Results for crystals that contain platinum: formation energy, volume per atom and density

The table below lists the formation energy, volume per atom and density of 9 crystals that contain platinum, as they were calculated with PBE in GPAW. The mean atomic mass was derived from the formula of each crystal rather than from the calculations.

```
crystal         structure  mean atomic mass (u)  formation energy (eV/atom)  volume per atom (Å³)  density (g/cm³)
MgPt4Sn             F-43m                153.89                      -0.359                  18.2           14.066
Pt6SiGe2              P-6                149.31                      -0.433                  15.6           15.940
CuAu2Pt3Sn6         P-3m1                146.25                      -0.350                  21.5           11.293
MnGaPtOs            F-43m                127.49                      -0.141                  14.3           14.758
MnFePt2             I-4m2                125.24                      -0.196                  14.3           14.522
TiPt                 Pmma                121.47                      -0.900                  15.7           12.857
CrFeNiPt             P4mm                 90.40                      -0.048                  12.6           11.887
Co2Cu4PtRu           P4mm                 83.53                       0.080                  12.5           11.096
Al2Pt        antifluorite                 83.01                      -0.862                  17.6            7.846
```

Of all the crystals listed, CuAu2Pt3Sn6 had the largest volume per atom and Co2Cu4PtRu the smallest. The volume per atom and the formation energy largely ran against each other: a larger volume per atom usually came with a lower formation energy. One exception was CuAu2Pt3Sn6: its volume per atom was larger than that of TiPt (21.5 Å³ against 15.7 Å³), yet its formation energy, -0.350 eV/atom, was higher than the -0.900 eV/atom of TiPt. The crystals Pt6SiGe2 and TiPt had nearly the same volume per atom, 15.6 Å³ and 15.7 Å³, but clearly different values of the formation energy: -0.433 eV/atom and -0.900 eV/atom.